## Crystals of space group Fm-3m: formation energy, density of states near the Fermi level and volume per atom

The table lists formation energy, density of states near the Fermi level and volume per atom for 12 crystals of space group Fm-3m, calculated with AM05 in VASP 6.6.1.

<table>
<tr><th>crystal</th><th>formation energy (eV/atom)</th><th>DOS within 0.2 eV of the Fermi level (states/eV per atom)</th><th>volume per atom (Å³)</th></tr>
<tr><td>NiCu7</td><td>-0.003</td><td>0.33</td><td>11.18</td></tr>
<tr><td>Cu7Rh</td><td>0.013</td><td>0.46</td><td>11.69</td></tr>
<tr><td>AlCu7</td><td>-0.095</td><td>0.26</td><td>11.70</td></tr>
<tr><td>Cu7Pd</td><td>-0.047</td><td>0.29</td><td>11.81</td></tr>
<tr><td>Cu7Au</td><td>-0.004</td><td>0.30</td><td>12.16</td></tr>
<tr><td>AlPd7</td><td>-0.328</td><td>1.32</td><td>14.33</td></tr>
<tr><td>LiPt7</td><td>-0.237</td><td>1.05</td><td>14.44</td></tr>
<tr><td>CuPt7</td><td>-0.076</td><td>1.16</td><td>14.50</td></tr>
<tr><td>GaPt7</td><td>-0.229</td><td>1.12</td><td>14.78</td></tr>
<tr><td>Pt7Sb</td><td>-0.117</td><td>1.08</td><td>15.52</td></tr>
<tr><td>AlAg7</td><td>-0.050</td><td>0.23</td><td>16.44</td></tr>
<tr><td>Ba2MgWS6</td><td>-1.173</td><td>0.25</td><td>22.64</td></tr>
</table>

The volume per atom is largest for Ba2MgWS6 at 22.64 Å³ and smallest for NiCu7 at 11.18 Å³. A higher formation energy tends to go with a smaller volume per atom in this set. Counterexample: AlAg7, formation energy -0.050 eV/atom, volume per atom 16.44 Å³, against AlPd7, formation energy -0.328 eV/atom, volume per atom 14.33 Å³. The formation energy is higher for AlAg7, the volume per atom larger. The 6 crystals that contain copper have a mean volume per atom of 12.17 Å³, the others one of 16.36 Å³.